## Calculated density of states near the Fermi level, volume per atom and density of crystals of space group R3m

None of the numbers below were measured. The density of states near the Fermi level, volume per atom and density of these 10 crystals of space group R3m were calculated with vdW-DF-C09 in SIESTA.

```json
[
  {"crystal": "Ti5AlSiC3", "DOS within 0.2 eV of the Fermi level (states/eV per atom)": 0.33, "volume per atom (Å³)": 12.64, "density (g/cm³)": 4.34},
  {"crystal": "BSbAsP", "DOS within 0.2 eV of the Fermi level (states/eV per atom)": 0.23, "volume per atom (Å³)": 18.64, "density (g/cm³)": 5.31},
  {"crystal": "ZnGeO3", "DOS within 0.2 eV of the Fermi level (states/eV per atom)": 0.16, "volume per atom (Å³)": 11.36, "density (g/cm³)": 5.44},
  {"crystal": "Ga2In2Sb3As", "DOS within 0.2 eV of the Fermi level (states/eV per atom)": 0.07, "volume per atom (Å³)": 30.88, "density (g/cm³)": 5.44},
  {"crystal": "In2PN", "DOS within 0.2 eV of the Fermi level (states/eV per atom)": 0.13, "volume per atom (Å³)": 20.73, "density (g/cm³)": 5.50},
  {"crystal": "Zr5AlSiC3", "DOS within 0.2 eV of the Fermi level (states/eV per atom)": 0.33, "volume per atom (Å³)": 15.84, "density (g/cm³)": 5.74},
  {"crystal": "Mo3N2", "DOS within 0.2 eV of the Fermi level (states/eV per atom)": 0.53, "volume per atom (Å³)": 11.12, "density (g/cm³)": 9.43},
  {"crystal": "Hf5AlSiC3", "DOS within 0.2 eV of the Fermi level (states/eV per atom)": 0.31, "volume per atom (Å³)": 15.20, "density (g/cm³)": 10.74},
  {"crystal": "Pt4Si3Ge", "DOS within 0.2 eV of the Fermi level (states/eV per atom)": 0.24, "volume per atom (Å³)": 15.34, "density (g/cm³)": 12.68},
  {"crystal": "WC", "DOS within 0.2 eV of the Fermi level (states/eV per atom)": 0.42, "volume per atom (Å³)": 10.41, "density (g/cm³)": 15.63}
]
```

Mo3N2 has the highest density of states near the Fermi level in the table, at 0.53 states/eV per atom, and Ga2In2Sb3As the lowest, at 0.07 states/eV per atom. Look down the table and a trend appears: crystals whose volume per atom is larger usually have a density of states near the Fermi level that is lower. The trend does not hold for Zr5AlSiC3 and ZnGeO3. With 15.84 Å³ against 11.36 Å³, Zr5AlSiC3 is the one whose volume per atom is larger, but its density of states near the Fermi level is higher (0.33 states/eV per atom against 0.16 states/eV per atom). Split the table in two. The 4 crystals that contain carbon average 0.35 states/eV per atom in density of states near the Fermi level, the others 0.23 states/eV per atom.